## Data set: crystals of space group P4/nmm that contain bismuth and their maximum zone-centre phonon frequency without LO shift, lattice parameter a, density and minimum optical phonon frequency

The maximum zone-centre phonon frequency without LO shift, lattice parameter a, density and minimum optical phonon frequency of 6 crystals of space group P4/nmm that contain bismuth are given below. These values come from calculations with r2SCAN in VASP 6.6.1.

\begin{tabular}{lrrrr}
\hline
crystal & max. phonon at Γ, no LO shift (cm⁻¹) & a (Å) & density (g/cm³) & min. optical phonon at Γ (cm⁻¹) \\
\hline
ThBi2 & 110 & 4.542 & 11.160 & 40 \\
NbSiBi & 366 & 3.727 & 9.334 & 82 \\
CuBiSeO & 419 & 3.917 & 8.826 & 42 \\
KCdBi & 130 & 4.935 & 5.875 & 27 \\
KMgBi & 253 & 4.899 & 4.491 & 58 \\
KCaBi & 194 & 5.397 & 3.897 & 51 \\
\hline
\end{tabular}

Next we compare the density with the lattice parameter a. Crystals with a higher density mostly have a smaller lattice parameter a. ThBi2 and NbSiBi run against this tendency. Although ThBi2 has the higher density (11.160 g/cm³, compared with 9.334 g/cm³ for NbSiBi), its lattice parameter a of 4.542 Å is larger than the 3.727 Å of NbSiBi.